**Calculated mean nearest-neighbour distance, elastic constant C33, elastic constant C13 and shear modulus of crystals that contain rubidium**

The table lists the mean nearest-neighbour distance, elastic constant C33, elastic constant C13 and shear modulus of 7 crystals that contain rubidium. All values were calculated with PET-MAD-S 1.6 in UPET.

\begin{tabular}{lrrrr}
\hline
crystal & mean nearest-neighbour distance (Å) & C33 (GPa) & C13 (GPa) & shear modulus (GPa) \\
\hline
Rb2CuBiF6 (P4/mmm) & 2.3529 & 38.38 & 22.69 & 19.1 \\
Rb2CdPbF6 (P4/mmm) & 2.4253 & 105.55 & 22.23 & 17.9 \\
RbAgS (P4/nmm) & 2.9264 & 42.51 & 21.43 & 14.0 \\
Rb2LiBiCl6 (P4/mmm) & 2.8004 & 26.84 & 9.83 & 11.7 \\
Cs3Rb2Cl5 (P4/mmm) & 3.4952 & 40.18 & 6.62 & 10.3 \\
CsRbSI3Br3 (R3m) & 2.8984 & 22.42 & 5.54 & 5.8 \\
RbC8 (P6/mmm) & 1.6250 & 54.13 & -4.17 & 48.4 \\
\hline
\end{tabular}

The mean nearest-neighbour distance ranges from 1.6250 Å for RbC8 to 3.4952 Å for Cs3Rb2Cl5. There is a trend. A larger mean nearest-neighbour distance tends to go with a lower shear modulus. Compare RbAgS and Rb2LiBiCl6. The mean nearest-neighbour distance is larger for RbAgS, 2.9264 Å against 2.8004 Å. Still, the shear modulus of RbAgS is higher, 14.0 GPa against 11.7 GPa.